Calculated maximum gap near the Fermi level and change in volume per atom are given for 13 point defects in crystals that contain oxygen. The calculations were done with PBEsol in the unnamed plane-wave code.

```
crystal   crystal structure                                                            defect  max. gap near the Fermi level (eV)  change in volume (%)
CaSc2O4                Cmcm                                        Cd-doped, cell of 42 atoms                                 2.8                 -0.08
Bi2SeO2              I4/mmm                                        In-doped, cell of 25 atoms                                 0.7                 -1.15
ZnSiO3                  R-3                                                          12.5% Sn                                 3.3                  3.54
CaFeP2O7                P-1                                        Si-doped, cell of 44 atoms                                 0.6                  0.39
SrO2                   Cmcm                                                            25% Ba                                 2.5                  5.23
MgAl2O4                Cmcm                                                           6.25% S                                 3.8                  7.21
LiNbO2             P6_3/mmc                                                          6.25% Se                                 1.5                  6.20
Ta2O5                  Pmmn                                                            25% Sn                                 2.2                  2.35
Li3AsO4              Pmn2_1                                         N-doped, cell of 32 atoms                                 2.8                  0.88
ZrO2                 Pca2_1                                                          12.5% Nb                                 3.2                 -0.90
ZnO                P4_2/mnm  P-doped, +3% biaxial strain in the (001) plane, cell of 32 atoms                                 0.2                  2.24
GeO2                 rutile                                                            25% Se                                 1.4                  6.29
SiGeO4                   C2                                        Bi-doped, cell of 36 atoms                                 2.8                  4.39
```

Of all entries, the maximum gap near the Fermi level of MgAl2O4 with 6.25% S is largest (3.8 eV). That of P-doped ZnO is smallest (0.2 eV). In this table, no clear relation is seen between change in volume per atom and maximum gap near the Fermi level.